**Calculated band gap, electron affinity and ionisation energy of films with (11-20) faces that contain selenium**

The table below lists the band gap, electron affinity and ionisation energy of 6 films with (11-20) faces that contain selenium, all calculated with r2SCAN+D4 in the unnamed plane-wave code. Before these calculations, all structures were relaxed with r2SCAN.

| crystal | crystal structure | film | band gap (eV) | electron affinity (eV) | ionisation energy (eV) |
|---|---|---|---|---|---|
| Cd3SeS2(11-20) | P-3m1 | 7.7 Å | 0.6 | 4.736 | 5.351 |
| Be4CdSe2S3(11-20) | R3m | 5.4 Å | 2.9 | 3.490 | 6.379 |
| ZnSe(11-20) | wurtzite | 8.1 Å | 2.7 | 3.447 | 6.135 |
| ZnHgTeSe(11-20) | P3m1 | 4.3 Å | 2.4 | 3.385 | 5.798 |
| MgZnSe2(11-20) | P3m1 | 10.4 Å | 2.9 | 3.356 | 6.216 |
| Zn2BeSe2S(11-20) | P3m1 | 9.5 Å | 2.8 | 3.220 | 6.032 |

On the whole, the ionisation energy is higher in crystals whose band gap is larger, although not in every case. The tendency breaks down for Zn2BeSe2S(11-20) and ZnSe(11-20): Zn2BeSe2S(11-20) has the larger band gap of the two (2.8 eV against 2.7 eV), yet its ionisation energy (6.032 eV) is lower than that of ZnSe(11-20) (6.135 eV).